Surface energy, density of states near the Fermi level and work function of films with (100) faces

For 14 films with (100) faces, the surface energy, density of states near the Fermi level and work function given here were computed at the PBE level using ABINIT.

| crystal | crystal structure | film | surface energy (J/m²) | DOS within 0.2 eV of the Fermi level (states/eV per atom) | work function (eV) |
|---|---|---|---|---|---|
| BaSi(100) | Cmcm | 5.0 Å | 0.7 | 1.170 | 2.31 |
| ZrSi(100) | Pnma | 7.0 Å | 2.3 | 0.572 | 2.73 |
| HfSi(100) | Pnma | 3.5 Å | 2.4 | 0.870 | 3.18 |
| TiTaS2(100) | Imm2 | 6.6 Å | 1.5 | 1.054 | 3.79 |
| InBi(100) | P4/nmm | 9.9 Å | 0.4 | 0.416 | 3.95 |
| InNi2Bi(100) | Pmn2_1 | 4.1 Å | 0.6 | 0.807 | 3.97 |
| ZrGa3(100) | I4/mmm | 5.9 Å | 1.4 | 0.612 | 4.05 |
| HfTiSi2Ge2(100) | C2 | 8.8 Å | 1.5 | 0.504 | 4.07 |
| TiAl2(100) | Cmmm | 3.9 Å | 1.7 | 0.807 | 4.16 |
| Al4RuMo(100) | Cmmm | 9.1 Å | 1.6 | 0.878 | 4.34 |
| WMoSi4(100) | C2/m | 11.8 Å | 2.4 | 0.426 | 4.50 |
| TiPtSi2(100) | Pmn2_1 | 6.1 Å | 1.1 | 0.626 | 4.55 |
| TiIrSi2(100) | Pmn2_1 | 7.9 Å | 1.3 | 0.587 | 4.69 |
| Pt3Te2Se4(100) | C2/m | 13.4 Å | 0.6 | 0.392 | 5.27 |

No clear relation between the surface energy and the density of states near the Fermi level is apparent in this table.